## Calculated volume per atom and lattice parameter c of crystals of space group P-31c that contain fluorine

All values in the table were calculated with PBE+U using VASP 6.6.1. They cover the volume per atom and lattice parameter c of 14 crystals of space group P-31c that contain fluorine.

| crystal | volume per atom (Å³) | c (Å) |
|---|---|---|
| BaMnCuF6 | 16.5 | 11.08 |
| SrMnCuF6 | 15.2 | 10.44 |
| MnCrCuF6 | 12.8 | 9.32 |
| ZnCrCuF6 | 12.2 | 9.12 |
| MgCdNiF6 | 12.8 | 9.65 |
| CaMnZnF6 | 14.1 | 9.84 |
| SrMgCoF6 | 14.5 | 10.46 |
| NaMgFeF6 | 12.1 | 8.96 |
| VCdAuF6 | 15.0 | 9.36 |
| CaCrAgF6 | 14.8 | 9.50 |
| GaTlNiF6 | 13.7 | 8.97 |
| SrCrAgF6 | 16.2 | 9.97 |
| LiFePbF6 | 14.4 | 10.61 |
| BaCrAgF6 | 17.7 | 10.52 |

- The lattice parameter c follows the volume per atom in most cases: a larger volume per atom, a larger lattice parameter c.
- Compare SrCrAgF6 and LiFePbF6: volume per atom 16.2 Å³ and 14.4 Å³, lattice parameter c 9.97 Å and 10.61 Å. Despite the larger volume per atom, SrCrAgF6 has the smaller lattice parameter c.
- The lattice parameter c ranges from 8.96 Å for NaMgFeF6 to 11.08 Å for BaMnCuF6.
- CaCrAgF6 9.50 Å, SrCrAgF6 9.97 Å, BaCrAgF6 10.52 Å: with one element moving down its group, the lattice parameter c grows at every step.